# A table of work function, mean nearest-neighbour distance, surface energy and density of states near the Fermi level for films that contain nickel

What we had here were 8 films that contain nickel, and for each of them we calculated the work function, mean nearest-neighbour distance, surface energy and density of states near the Fermi level with PBEsol, using VASP 6.6.1.

| crystal | crystal structure | film | work function (eV) | mean nearest-neighbour distance (Å) | surface energy (J/m²) | DOS within 0.2 eV of the Fermi level (states/eV per atom) |
|---|---|---|---|---|---|---|
| FeNiB2(010) | Pmc2_1 | 7.8 Å | 5.171 | 1.9058 | 3.11 | 0.6 |
| NiRuGe2(001) | P2_1/m | 12.6 Å | 4.566 | 2.3724 | 1.78 | 0.4 |
| NiCuSi(110) | half-Heusler | 7.6 Å | 4.757 | 2.2941 | 1.62 | 0.4 |
| AlNi(10-10) | R-3m | 7.0 Å | 4.405 | 2.3595 | 1.61 | 0.5 |
| LaZnNi(10-10) | P-62m | 18.5 Å | 2.767 | 2.6759 | 1.30 | 0.8 |
| ZnNiSn2(10-10) | P-3m1 | 14.4 Å | 4.393 | 2.5334 | 0.96 | 0.4 |
| ZnNiTe2(10-10) | P-3m1 | 3.7 Å | 4.510 | 2.5880 | 0.46 | 0.5 |
| Ni3Sb4(001) | C2/m | 10.4 Å | 4.514 | 2.5375 | 0.41 | 0.4 |

We saw surface energy run against mean nearest-neighbour distance in the main, so that a larger mean nearest-neighbour distance usually went with a lower surface energy. Take LaZnNi(10-10) and Ni3Sb4(001). LaZnNi(10-10) had a larger mean nearest-neighbour distance (2.6759 Å vs. 2.5375 Å) but a higher surface energy (1.30 J/m² vs. 0.41 J/m²), which went against the trend. We grouped together the 3 crystals that contain zinc. Their surface energy averaged 0.91 J/m², while the other crystals averaged 1.71 J/m². FeNiB2(010) stood out with the highest surface energy of the set, 3.11 J/m², and Ni3Sb4(001) with the lowest surface energy, 0.41 J/m².